Films that contain nitrogen: band gap, electron affinity and ionisation energy

In this section we compare 9 films that contain nitrogen. With PBEsol in VASP 6.6.1, we calculate their band gap, electron affinity and ionisation energy, which the table lists. The crystal structures come from an earlier relaxation with PBE.

\begin{tabular}{lrrrrr}
\hline
crystal & crystal structure & film & band gap (eV) & electron affinity (eV) & ionisation energy (eV) \\
\hline
BN(11-20) & wurtzite & 6.4 Å & 3.5 & 2.987 & 6.522 \\
AlN(11-20) & wurtzite & 9.4 Å & 2.9 & 2.993 & 5.894 \\
Sc2AlN3(10-10) & P-3m1 & 10.8 Å & 0.9 & 3.066 & 4.013 \\
Lu2Si3N4O3(100) & P-42\_1m & 7.6 Å & 1.2 & 3.299 & 4.541 \\
GeSnN2(010) & Ima2 & 11.7 Å & 0.6 & 3.929 & 4.509 \\
Al2PN(11-20) & R3m & 7.0 Å & 1.3 & 4.010 & 5.310 \\
ZnGeN2(010) & Pna2\_1 & 16.2 Å & 1.5 & 4.536 & 6.038 \\
InN(11-20) & wurtzite & 5.4 Å & 0.4 & 4.903 & 5.254 \\
Ge2SnN4(010) & P2\_1/m & 8.1 Å & 0.2 & 5.660 & 5.824 \\
\hline
\end{tabular}

Most crystals follow one pattern here: the larger the electron affinity, the smaller the band gap. The trend breaks for ZnGeN2(010) and Sc2AlN3(10-10). Although the electron affinity of ZnGeN2(010) is larger (4.536 eV, compared with 3.066 eV for Sc2AlN3(10-10)), the band gap of ZnGeN2(010) is larger (1.5 eV, compared with 0.9 eV). The largest band gap we find is that of BN(11-20), 3.5 eV, and the smallest band gap is that of Ge2SnN4(010), 0.2 eV.